**Calculated lattice parameter c and density of crystals of space group I-4m2**

Calculated values of the lattice parameter c and density are reported here for 6 crystals of space group I-4m2. All calculations used optB88-vdW as implemented in Quantum ESPRESSO.

| crystal | c (Å) | density (g/cm³) |
|---|---|---|
| In2AgAsSe2 | 18.61 | 5.5 |
| In3As2P | 18.26 | 5.1 |
| AlIn2As3 | 18.06 | 4.9 |
| Sc2AgAsSe2 | 17.83 | 4.3 |
| AlIn2P3 | 17.41 | 4.0 |
| Al3As2P | 16.93 | 3.2 |

The highest density in the table belongs to In2AgAsSe2 (5.5 g/cm³). The lowest belongs to Al3As2P (3.2 g/cm³). Every crystal holds the same position whether the table is ordered by density or by lattice parameter c. Averaged over the 3 crystals that contain aluminium, the density is 4.0 g/cm³. For the remaining crystals the mean is 5.0 g/cm³.